Here we list maximum gap near the Fermi level, maximum atomic spin moment and distance to the site's neighbours for 10 point defects in crystals that contain zinc. The calculations used r2SCAN+rVV10 and were run in the unnamed code.

| crystal | crystal structure | defect | max. gap near the Fermi level (eV) | max. spin moment of an atom (μB) | mean distance to neighbours (Å) |
|---|---|---|---|---|---|
| Zn2AlCuTe4 | I-42m | Pb-doped, cell of 40 atoms | 1.0 | 0.10 | 2.97 |
| TiZnO3 | R3c | In-doped, cell of 40 atoms | 3.1 | 0.13 | 2.17 |
| ZnO | zinc blende | Ag-doped, cell of 32 atoms | 0.8 | 0.24 | 2.21 |
| ZnSe | wurtzite | Sn-doped, cell of 36 atoms | 0.3 | 0.36 | 2.61 |
| ZnAl2O4 | spinel | Ni-doped, cell of 56 atoms | 1.8 | 0.95 | 1.96 |
| Cu2ZnSnSe4 | I-4 | Mo-doped, cell of 32 atoms | 0.3 | 1.49 | 2.45 |
| ZnH2O2 | – | Ni-doped, sheet, cell of 45 atoms | 2.2 | 1.67 | 2.06 |
| ZnAg2GeTe4 | I-4 | V-doped, cell of 32 atoms | 0.5 | 1.70 | 2.58 |
| ZnS | zinc blende | 12.5% Co | 1.5 | 2.42 | 2.29 |
| ZnTe | wurtzite | 12.5% Fe | 0.6 | 3.44 | 2.63 |

Among these crystals, the distance to the site's neighbours of Pb-doped Zn2AlCuTe4 is largest, at 2.97 Å. The distance to the site's neighbours of Ni-doped ZnAl2O4 is smallest, at 1.96 Å. Sorting by maximum gap near the Fermi level roughly reverses the order by distance to the site's neighbours. Crystals with a larger maximum gap near the Fermi level mostly have a smaller distance to the site's neighbours.

The trend does not hold for Pb-doped Zn2AlCuTe4 and Mo-doped Cu2ZnSnSe4. Maximum gap near the Fermi level: 1.0 eV for Pb-doped Zn2AlCuTe4, 0.3 eV for Mo-doped Cu2ZnSnSe4. Distance to the site's neighbours: 2.97 Å for Pb-doped Zn2AlCuTe4, 2.45 Å for Mo-doped Cu2ZnSnSe4. So Pb-doped Zn2AlCuTe4 has the larger maximum gap near the Fermi level, but its distance to the site's neighbours is larger. The 4 crystals that contain oxygen have a mean distance to the site's neighbours of 2.10 Å. The others have a mean of 2.59 Å.